Below are the density of states near the Fermi level, work function and surface energy of 9 films with (11-20) faces that contain ruthenium. The values are results of PBE calculations carried out with GPAW.

| crystal | crystal structure | film | DOS within 0.2 eV of the Fermi level (states/eV per atom) | work function (eV) | surface energy (J/m²) |
|---|---|---|---|---|---|
| IrRu(11-20) | R-3m | 6.8 Å | 1.4 | 4.5 | 2.9 |
| RuMo(11-20) | WC type | 4.2 Å | 1.4 | 4.1 | 2.6 |
| Ru2N(11-20) | R-3m | 6.9 Å | 1.1 | 5.5 | 1.1 |
| Al4CuRu(11-20) | R-3m | 4.1 Å | 0.8 | 4.3 | 1.3 |
| LuRuS2(11-20) | R-3m | 7.7 Å | 0.7 | 4.0 | 0.7 |
| RuMoN2(11-20) | P6_3/mmc | 5.8 Å | 0.6 | 4.3 | 1.6 |
| IrRuSi4(11-20) | R-3m | 8.0 Å | 0.6 | 4.8 | 1.2 |
| Al4CoRu(11-20) | R-3m | 6.1 Å | 0.5 | 4.4 | 1.4 |
| PdRuSi4(11-20) | R-3m | 6.1 Å | 0.5 | 4.6 | 1.1 |

The values show no clear connection between surface energy and work function. Ru2N(11-20) has the largest work function (5.5 eV) and LuRuS2(11-20) the smallest (4.0 eV).